For 12 crystals of space group I4/mmm we collect here the mean nearest-neighbour distance, minimum optical phonon frequency and longitudinal speed of sound, obtained from calculations with PET-OMat-S in UPET 0.3.1.

| crystal | mean nearest-neighbour distance (Å) | min. optical phonon at Γ (cm⁻¹) | longitudinal speed of sound (km/s) |
|---|---|---|---|
| CdPb2Te2Se | 2.89 | -76.0 | 2.852 |
| Sc2TiS4Cl2 | 2.43 | -51.6 | 5.780 |
| K2CdCl4 | 2.75 | -26.8 | 3.473 |
| Co4Pt5 | 2.64 | 72.0 | 4.234 |
| YAl8Ru4 | 2.64 | 72.8 | 6.308 |
| ThGa2Ru2 | 2.63 | 73.6 | 4.142 |
| Co3Ni2Si10 | 2.31 | 85.1 | 6.776 |
| GdHf2Ge2 | 2.76 | 86.8 | 3.679 |
| BaZn2B2 | 2.43 | 92.9 | 4.458 |
| Al2FeNi5 | 2.51 | 112.8 | 6.024 |
| Hf3C2N | 2.29 | 131.7 | 6.116 |
| Ni3Pd | 2.57 | 153.2 | 5.416 |

Of the crystals in the table, CdPb2Te2Se has the largest mean nearest-neighbour distance, at 2.89 Å, and Hf3C2N the smallest, at 2.29 Å. There is a general tendency for the mean nearest-neighbour distance to be smaller where the longitudinal speed of sound is higher. The tendency breaks down for YAl8Ru4 and BaZn2B2: YAl8Ru4 has the higher longitudinal speed of sound of the two (6.308 km/s against 4.458 km/s), yet its mean nearest-neighbour distance (2.64 Å) is larger than that of BaZn2B2 (2.43 Å).

Where the table lists a negative frequency, the mode is in fact imaginary. Such a mode indicates that the structure is not stable in this form.